## Results for crystals of space group P4/mbm that contain silicon: lattice parameter c, minimum optical phonon frequency and elastic constant C12

PBEsol calculations in the unnamed plane-wave code give the lattice parameter c, minimum optical phonon frequency and elastic constant C12 shown below for 10 crystals of space group P4/mbm that contain silicon.

```
crystal    c (Å)  min. optical phonon at Γ (cm⁻¹)  C12 (GPa)
Ti2RuSi2  3.7790                               64        152
Ti2IrSi2  3.8711                               83        153
Ti2PtSi2  3.7938                               83        132
Ti2TaSi2  3.3647                               89         98
Ti2WSi2   3.4170                               92        141
Zr2TaSi2  3.6967                               99         88
Hf2TaSi2  3.6591                               99         89
Ti2PdSi2  3.7532                              111        111
Zr2TiSi2  3.7125                              126         76
TiNb2Si2  3.4688                              137        102
```

Crystals whose elastic constant C12 is higher tend to have a lower minimum optical phonon frequency. This does not hold for TiNb2Si2 and Zr2TaSi2. Although TiNb2Si2 has the higher elastic constant C12 (102 GPa against 88 GPa), its minimum optical phonon frequency of 137 cm⁻¹ is higher than the 99 cm⁻¹ of Zr2TaSi2. Of all entries, TiNb2Si2 has the highest minimum optical phonon frequency, at 137 cm⁻¹, and Ti2RuSi2 the lowest, at 64 cm⁻¹.